### Crystals that contain zirconium compared by formation energy, density and volume per atom

The table lists the formation energy, density and volume per atom of 16 crystals that contain zirconium, calculated with AM05 in SIESTA. The mean atomic mass in the table follows from the formula rather than from the calculations.

```
crystal,mean atomic mass (u),formation energy (eV/atom),density (g/cm³),volume per atom (Å³)
ZrTaN2 (C2/m),75.05,-1.72,11.266,11.062
Zr2InCoAu (Cmmm),110.63,-0.53,10.054,18.273
Zr2InNiAu (Cmmm),110.59,-0.56,9.967,18.424
ZrTi2Ta2N5 (Immm),61.89,-1.72,9.944,10.335
Zr2InCuAu (Cmmm),111.56,-0.40,9.836,18.833
ZrTaSi (Pnma),100.09,-0.81,9.492,17.510
Zr2Ag (I4/mmm),96.77,-0.12,7.795,20.614
ZrHfSiGeO8 (Pmmm),41.54,-2.62,6.327,10.902
ZrO2 (P4_2/nmc),41.07,-3.50,6.103,11.177
ZrHfTiMoSi8 (P2),53.18,-0.65,6.043,14.614
ZrTi5N6 (C2/m),34.55,-2.03,5.863,9.786
Sr2ZrSnO6 (P4/mmm),48.12,-2.80,5.730,13.943
BaSr2Zr3O9 (P-3m1),48.68,-3.45,5.643,14.325
Sr2ZrHfS2O4 (I4/m),57.31,-2.81,5.610,16.963
KLaZr2O6 (I-42m),45.64,-3.33,5.513,13.749
ZrTiO4 (P2/c),33.85,-3.28,4.377,12.842
```

Crystals with a higher mean atomic mass mostly have a higher formation energy as well. The tendency does not hold for BaSr2Zr3O9 and ZrTi5N6. Although BaSr2Zr3O9 has a higher mean atomic mass (48.68 u against 34.55 u), its formation energy is lower than that of ZrTi5N6 (-3.45 eV/atom against -2.03 eV/atom). Splitting the table, we find a mean formation energy of -3.11 eV/atom for the 7 crystals that contain oxygen and of -0.95 eV/atom for all others. The formation energy ranges from -3.50 eV/atom for ZrO2 to -0.12 eV/atom for Zr2Ag.